This table holds calculated formation energies for 6 crystals that contain carbon. The calculations used r2SCAN and were run in VASP. Mean atomic masses are taken from the formulas and are not calculated results.

```
crystal    structure  formation energy (eV/atom)  mean atomic mass (u)
W2C        CdI2 type                       0.041                 126.6
GeSn2C2         Imm2                       0.738                  66.8
HfSiC2        P6_3mc                      -0.210                  57.6
Ru2Mo2CN3       P3m1                       0.166                  56.0
Sc3GaC         Pm-3m                      -0.818                  43.3
Si3C             R3m                       0.272                  24.1
```

In this set, GeSn2C2 has the highest formation energy and Sc3GaC the lowest formation energy, with values of 0.738 eV/atom and -0.818 eV/atom. Knowing the mean atomic mass of a crystal in this set says little about its formation energy.